The table lists density and volume per atom for 6 crystals of two elements. All values were calculated with PET-OMat-S in UPET 0.3.1.

```
crystal             density (g/cm³)  volume per atom (Å³)
GdIr3 (Cu3Au type)             18.0                 16.90
RuW3 (P2/m)                    17.3                 15.68
Hf3B2 (P4/mbm)                 12.7                 14.62
HfS2 (fluorite)                 6.7                 20.16
Li7Pb2 (Cmmm)                   4.6                 18.61
SiS2 (P3_221)                   2.3                 22.25
```

Where the density is higher, the volume per atom is mostly smaller. GdIr3 does not follow this. Its density is higher than that of Hf3B2, 18.0 g/cm³ against 12.7 g/cm³. Yet its volume per atom is larger: 16.90 Å³ against 14.62 Å³. Mean atomic mass: 183.48 u for GdIr3, 111.42 u for Hf3B2. This difference outweighs the larger volume per atom of GdIr3. So GdIr3 is denser. Density is mean atomic mass over volume per atom. The volume per atom is largest for SiS2 (22.25 Å³) and smallest for Hf3B2 (14.62 Å³).